## Crystals that contain chlorine, with net spin moment per atom, density and mean nearest-neighbour distance

Calculated net spin moment per atom, density and mean nearest-neighbour distance are tabulated for 11 crystals that contain chlorine. Calculations were done with PBE in VASP. The mean atomic mass is not a calculated result. It follows from the formula.

| crystal | net moment per atom (μB) | mean atomic mass (u) | density (g/cm³) | mean nearest-neighbour distance (Å) |
|---|---|---|---|---|
| DyBi2ClO4 (P4/mmm) | 0.625 | 85 | 8.145 | 2.42 |
| NdClO (Cmme) | 0.000 | 65 | 5.816 | 2.60 |
| PrClO (P4/nmm) | 0.667 | 64 | 5.655 | 2.62 |
| DyY2ClO4 (P4/mmm) | 0.625 | 55 | 5.282 | 2.36 |
| TbY2ClO4 (P4/mmm) | 0.756 | 55 | 5.254 | 2.36 |
| TiBrCl (P4/nmm) | 0.667 | 54 | 3.998 | 2.79 |
| K2ReCl6 (Fm-3m) | 0.333 | 53 | 3.107 | 2.64 |
| Rb4FeSbCl12 (P4/mmm) | 0.277 | 52 | 2.803 | 2.64 |
| Cu2NCl (P4_2) | 0.204 | 44 | 4.345 | 1.91 |
| TiCl2 (fluorite) | 0.667 | 40 | 3.219 | 2.71 |
| MgCoPCl (I-4m2) | 0.508 | 37 | 3.430 | 2.40 |

No consistent trend links the net spin moment per atom to the mean nearest-neighbour distance across these crystals. The largest net spin moment per atom is found for TbY2ClO4 (0.756 μB), the smallest for NdClO (0.000 μB).